For 12 sulfur vacancies, the gap between filled and empty levels and maximum atomic spin moment were calculated with PBEsol using VASP 6.6.1, and the table gives the results.

```
crystal     crystal structure                                     defect  gap between filled and empty levels (eV)  max. spin moment of an atom (μB)
NaAuS                P6_3/mmc                S vacancy, cell of 23 atoms                                      0.00                              0.00
Rb4MoS4                 P-43m                S vacancy, cell of 35 atoms                                      0.33                              1.58
Na6S2ClO8F              Fm-3m                S vacancy, cell of 35 atoms                                      2.09                              1.23
CrCuS2                    R3m  S vacancy (4-fold site), cell of 27 atoms                                      0.18                              2.89
K3NaS2O8                P-3m1                S vacancy, cell of 27 atoms                                      1.72                              1.35
TeSO6                     R-3                S vacancy, cell of 31 atoms                                      0.00                              0.67
Mn2SeS                   R-3m                S vacancy, cell of 27 atoms                                      0.35                              4.04
CrAgS2                    R3m  S vacancy (6-fold site), cell of 27 atoms                                      0.50                              2.90
CaSO4                    Cmcm                S vacancy, cell of 35 atoms                                      1.43                              1.24
CrAuS2                   R-3m                S vacancy, cell of 31 atoms                                      0.28                              2.80
MnCd4S5                   R3m  S vacancy (site 1 of 5), cell of 29 atoms                                      0.39                              4.30
MnS                      R-3m                S vacancy, cell of 27 atoms                                      0.38                              4.05
```

Of all entries, the S vacancy in MnCd4S5 reaches the largest maximum atomic spin moment (4.30 μB) and the S vacancy in NaAuS the smallest (0.00 μB). Across the table, the gap between filled and empty levels says little about the maximum atomic spin moment.